Using vdW-DF-cx in SIESTA, the minimum direct gap and effective electron mass were calculated for 11 crystals that contain sulfur, and these values make up the table below. For the structures, I used geometries that had been relaxed earlier with PBEsol. The column for mean atomic mass follows from the formula alone and is therefore not a calculated result.

| crystal | structure | minimum direct gap (eV) | electron mass (mₑ) | mean atomic mass (u) |
|---|---|---|---|---|
| Cd8Se3S5 | P3m1 | 0.8 | 0.097 | 81.03 |
| Zn8Se3S5 | P3m1 | 1.8 | 0.150 | 57.52 |
| Al3GaS6 | R-3 | 1.3 | 0.243 | 34.30 |
| MgZn2CdS4 | R3m | 1.8 | 0.181 | 49.46 |
| Zn3Cd5Se7S | R3m | 0.8 | 0.081 | 83.94 |
| CdPbSeS | R3m | 1.0 | 0.206 | 107.66 |
| Al2S3 | Cc | 2.9 | 0.501 | 30.03 |
| Cd5TeS4 | I-4m2 | 0.7 | 0.095 | 81.79 |
| Mg8Se3S5 | P3m1 | 2.8 | 0.234 | 36.98 |
| Zn5TeS4 | I-4m2 | 1.4 | 0.155 | 58.27 |
| Mg5TeS4 | I-4m2 | 2.1 | 0.266 | 37.74 |

There is a tendency in the table for a larger minimum direct gap to go together with a larger effective electron mass, even if not every crystal fits it. Not all crystals fit this pattern, as the case of Zn8Se3S5 and CdPbSeS shows: the minimum direct gap of Zn8Se3S5 is larger (1.8 eV against 1.0 eV), while its effective electron mass is smaller (0.150 mₑ against 0.206 mₑ). The 5 crystals that contain cadmium have a mean effective electron mass of 0.132 mₑ, compared with 0.258 mₑ for the rest. The effective electron mass ranges from 0.081 mₑ for Zn3Cd5Se7S, which has the smallest effective electron mass, up to 0.501 mₑ for Al2S3, which has the largest effective electron mass.